The table lists the calculated band gap, density and volume per atom of 6 crystals that contain silver, obtained with PBEsol in VASP 6.6.1. Mean atomic masses are obtained from the formulas alone and are not results of the calculations.

| crystal | band gap (eV) | density (g/cm³) | mean atomic mass (u) | volume per atom (Å³) |
|---|---|---|---|---|
| La4AgAu3Sb8 (P-42m) | 0.00 | 9.1 | 139.3 | 25.34 |
| AgI (Imm2) | 1.18 | 5.8 | 117.4 | 33.54 |
| KAg4Br (I4/mcm) | 0.03 | 4.8 | 91.7 | 31.68 |
| CaAgI (P4/nmm) | 0.00 | 5.2 | 91.6 | 29.04 |
| AgCl (CsCl type) | 0.45 | 6.4 | 71.7 | 18.48 |
| MgAgH3 (cubic perovskite) | 0.18 | 4.4 | 27.0 | 10.29 |

As a tendency, a larger volume per atom is found together with a higher mean atomic mass. Against this tendency, La4AgAu3Sb8 has a higher mean atomic mass than KAg4Br (139.3 u and 91.7 u) and still a smaller volume per atom (25.34 Å³ and 31.68 Å³). Calculated band gaps at the PBEsol level generally underestimate measured ones.